Using UPET, the formation energy and volume per atom of 8 crystals that contain silicon were calculated with PET-OMAD-S. The results are set out in the table below.

\begin{tabular}{lrrr}
\hline
crystal & structure & formation energy (eV/atom) & volume per atom (Å³) \\
\hline
HfTi2NbSi8 & Amm2 & -0.63 & 14.6 \\
Pd3Pt5Si4Ge4 & Cm & -0.62 & 15.4 \\
ZrNbPd2Si4 & Pm & -0.55 & 15.3 \\
Re2SiGe & P2\_1 & -0.14 & 14.0 \\
IrSi & zinc blende & -0.07 & 18.6 \\
Al2Si & I4/mmm & 0.11 & 15.3 \\
Si3C2 & Cm & 0.41 & 11.8 \\
Si5Ge3PbC3 & P3m1 & 0.45 & 16.6 \\
\hline
\end{tabular}

There is no obvious connection here between formation energy and volume per atom.